The table below lists the density and mean nearest-neighbour distance of 17 crystals that contain oxygen, calculated with MACE-MPA-0 in MACE. The mean atomic mass follows from the formula alone and is not computed.

```
crystal	structure	density (g/cm³)	mean atomic mass (u)	mean nearest-neighbour distance (Å)
Gd2SO2	P-3m1	7.26	75.71	2.4324
BaSrPtO4	I4mm	7.45	69.15	2.1973
BaVO3	cubic perovskite	6.09	47.25	2.1700
SrMgZrSnO6	I-4	5.29	41.79	2.1479
CdTiO3	cubic perovskite	5.87	41.65	2.1065
CaNiO2	P4/mmm	4.50	32.69	2.0834
LuHfNO2	Pmma	9.88	79.89	2.0699
In6WO12	R-3	7.23	56.04	2.0505
LaAlO3	I4/mcm	6.36	42.78	2.0442
LuGaFeO4	R3m	6.80	52.08	2.0265
MgTi4NiO8	F-43m	4.27	28.75	2.0089
HfTi3O8	P2/m	5.57	37.51	1.9885
NaCu4O4	P-3m1	5.04	37.91	1.9746
CuO	wurtzite	5.72	39.77	1.9554
Zn2GeO3	C2	5.40	41.90	1.9401
K2ZrB2O6	R-3m	3.16	26.09	1.7190
SiAsPO7	P2_1	3.87	24.60	1.6251
```

At one end of the density range stands LuHfNO2 with 9.88 g/cm³. At the other end stands K2ZrB2O6 with 3.16 g/cm³. Crystals with a higher density tend to have a higher mean atomic mass as well. Compare CdTiO3 and Zn2GeO3: the density is 5.87 g/cm³ for CdTiO3 and 5.40 g/cm³ for Zn2GeO3, so CdTiO3 has the higher density. Its mean atomic mass, however, is lower: 41.65 u against 41.90 u. Zn2GeO3 is less dense than CdTiO3 even though its atoms are heavier. The reason is the volume per atom, 12.9 Å³ for Zn2GeO3 and 11.8 Å³ for CdTiO3. Since density is mass over volume per atom, the larger volume decides the comparison. The tendency fails for HfTi3O8 and SrMgZrSnO6 too. Although the density of HfTi3O8, 5.57 g/cm³, is higher than that of SrMgZrSnO6, 5.29 g/cm³, the mean atomic mass of HfTi3O8, 37.51 u, is lower than that of SrMgZrSnO6, 41.79 u. The volume per atom of SrMgZrSnO6 is 13.1 Å³, that of HfTi3O8 is 11.2 Å³. This difference outweighs the heavier atoms of SrMgZrSnO6, and so SrMgZrSnO6 is less dense than HfTi3O8.